For this table I ran VASP with r2SCAN on 14 crystals of space group C222 and took their net spin moment per atom and band gap on the k-point mesh from the output. Before these calculations I had relaxed the crystal structures with PBE+U. Zero stands for any gap under 0.1 eV. The mean atomic mass is not something I calculated. It follows directly from the formula.

<table>
<tr><th>crystal</th><th>net moment per atom (μB)</th><th>mean atomic mass (u)</th><th>gap on the k-point mesh (eV)</th></tr>
<tr><td>Zn3CrFe8O16</td><td>1.29</td><td>33.96</td><td>0.00</td></tr>
<tr><td>FeCuGe2O6</td><td>0.50</td><td>36.06</td><td>0.66</td></tr>
<tr><td>NaCoGe2O6</td><td>0.00</td><td>32.32</td><td>0.77</td></tr>
<tr><td>LiMnGe2O6</td><td>0.00</td><td>30.31</td><td>1.69</td></tr>
<tr><td>Mn3ZnCr8O16</td><td>0.18</td><td>32.22</td><td>2.08</td></tr>
<tr><td>Mn9CuAg2O16</td><td>1.21</td><td>36.78</td><td>0.00</td></tr>
<tr><td>Mg3Fe9O16</td><td>0.15</td><td>29.70</td><td>0.00</td></tr>
<tr><td>Rb4MgFe3F12</td><td>0.60</td><td>38.08</td><td>0.32</td></tr>
<tr><td>Mn7Cr4CoO16</td><td>0.07</td><td>32.41</td><td>0.75</td></tr>
<tr><td>BaV2O6</td><td>0.00</td><td>37.25</td><td>2.98</td></tr>
<tr><td>Lu3ScV4O16</td><td>0.00</td><td>42.90</td><td>2.96</td></tr>
<tr><td>TlFeSi2O6</td><td>0.00</td><td>41.24</td><td>0.94</td></tr>
<tr><td>FeAgGe2O6</td><td>0.00</td><td>40.50</td><td>1.95</td></tr>
<tr><td>LiNiGe2O6</td><td>0.00</td><td>30.69</td><td>1.13</td></tr>
</table>

Split by whether they contain iron, the crystals give mean band gaps on the k-point mesh of 0.65 eV (those 6) and 1.54 eV (the rest). Where the band gap on the k-point mesh is larger, the net spin moment per atom is mostly smaller. Compare Mn3ZnCr8O16 with NaCoGe2O6. The band gap on the k-point mesh of Mn3ZnCr8O16 is 2.08 eV, that of NaCoGe2O6 0.77 eV, but the net spin moment per atom of Mn3ZnCr8O16, 0.18 μB, is larger than that of NaCoGe2O6, 0.00 μB.